For 13 crystals of three elements, the shear modulus, formation energy and elastic constant C13 were calculated in MACE at the MACE-MPA-0+D3(BJ) level and are listed in the table.

| crystal | structure | shear modulus (GPa) | formation energy (eV/atom) | C13 (GPa) |
|---|---|---|---|---|
| P2Te2Se | R-3m | 20.1 | 0.113 | 25 |
| In2AsP | R3m | 23.7 | -0.176 | 41 |
| SiGe5N8 | I-4 | 96.4 | -0.311 | 156 |
| GaAlAs2 | P3m1 | 33.4 | -0.372 | 47 |
| Sn2Se3S | P3m1 | 17.8 | -0.439 | 9 |
| Ga7InSe8 | P3m1 | 19.8 | -0.580 | 12 |
| SrLi4N2 | I4_1/amd | 27.1 | -0.582 | 30 |
| Al2SeS | P3m1 | 12.7 | -0.766 | 8 |
| AlGaS3 | R32 | 36.6 | -0.894 | 61 |
| ZrPtS4 | P3m1 | 22.5 | -1.016 | 16 |
| CsLaTe2 | R-3m | 15.3 | -1.480 | 17 |
| YAl3O6 | R-3 | 94.5 | -3.333 | 71 |
| La5YO9 | P3m1 | 34.0 | -3.680 | 82 |

There is a general tendency for the elastic constant C13 to be higher in crystals where the shear modulus is higher. Ga7InSe8 goes against this tendency. Its shear modulus is higher than that of CsLaTe2 (19.8 GPa against 15.3 GPa), yet its elastic constant C13 is lower (12 GPa against 17 GPa). The 4 crystals that contain selenium have a mean elastic constant C13 of 14 GPa, the others one of 58 GPa.